For this table I ran VASP with PBE on 13 crystals that contain niobium and took their net spin moments per atom from the output. The mean atomic mass I list is simply worked out from the formula of each crystal.

| crystal | structure | net moment per atom (μB) | mean atomic mass (u) |
|---|---|---|---|
| Nb6Mn8Ni8Si7 | Fm-3m | 0.32 | 57.35 |
| Nb4Co4Ge7 | I4/mmm | 0.00 | 74.38 |
| Nb3Co4B5C2 | Cmcm | 0.00 | 42.32 |
| NbCo2 | P6_3/mmc | 0.40 | 70.26 |
| Ta2Nb2Co4Si7 | I4/mmm | 0.00 | 65.34 |
| Nb3Ni20C6 | Fm-3m | 0.00 | 52.57 |
| Nb5Fe4Si4 | I4/m | 0.00 | 61.56 |
| NbMnFe4 | P-6m2 | 1.66 | 61.87 |
| Nb3VO8 | P2/m | 0.23 | 38.14 |
| Zr2Nb2Mn3Cr5 | P6_3/mmc | 0.24 | 66.09 |
| Li2NbNi3O8 | P6_3mc | 0.21 | 29.35 |
| Nb4VN5 | I4/mmm | 0.13 | 49.26 |
| TiNbMn4 | P-3m1 | 0.00 | 60.09 |

With a mean atomic mass of 61.56 u, Nb5Fe4Si4 is close to NbMnFe4 at 61.87 u. Their net spin moments per atom, though, are 0.00 μB and 1.66 μB. In this table, net spin moment per atom does not follow mean atomic mass in any consistent direction. The 4 crystals that contain manganese have a mean net spin moment per atom of 0.55 μB. For the others it is 0.11 μB.